## Crystals of two elements: density of states near the Fermi level, formation energy and product of resistivity and mean free path

The table below lists the density of states near the Fermi level, formation energy and product of resistivity and mean free path of 6 crystals of two elements, all calculated with PBE in GPAW 26.7.0.

```json
[
  {"crystal": "TaGa3", "structure": "I4/mmm", "DOS within 0.2 eV of the Fermi level (states/eV per atom)": 0.210, "formation energy (eV/atom)": -0.170, "resistivity × mean free path (×10⁻¹⁶ Ω m²)": 35.083},
  {"crystal": "TaMo", "structure": "P4/nmm", "DOS within 0.2 eV of the Fermi level (states/eV per atom)": 0.606, "formation energy (eV/atom)": -0.127, "resistivity × mean free path (×10⁻¹⁶ Ω m²)": 7.388},
  {"crystal": "Al3Ag", "structure": "Cu3Au type", "DOS within 0.2 eV of the Fermi level (states/eV per atom)": 0.344, "formation energy (eV/atom)": 0.031, "resistivity × mean free path (×10⁻¹⁶ Ω m²)": 6.741},
  {"crystal": "VC", "structure": "rock salt", "DOS within 0.2 eV of the Fermi level (states/eV per atom)": 0.578, "formation energy (eV/atom)": -0.462, "resistivity × mean free path (×10⁻¹⁶ Ω m²)": 6.450},
  {"crystal": "VFe", "structure": "CsCl type", "DOS within 0.2 eV of the Fermi level (states/eV per atom)": 1.230, "formation energy (eV/atom)": -0.135, "resistivity × mean free path (×10⁻¹⁶ Ω m²)": 5.952},
  {"crystal": "VW", "structure": "CsCl type", "DOS within 0.2 eV of the Fermi level (states/eV per atom)": 0.809, "formation energy (eV/atom)": -0.067, "resistivity × mean free path (×10⁻¹⁶ Ω m²)": 5.796}
]
```

The highest formation energy in the table belongs to Al3Ag (0.031 eV/atom). The lowest formation energy belongs to VC (−0.462 eV/atom). In this table, product of resistivity and mean free path and formation energy show no clear relation to each other.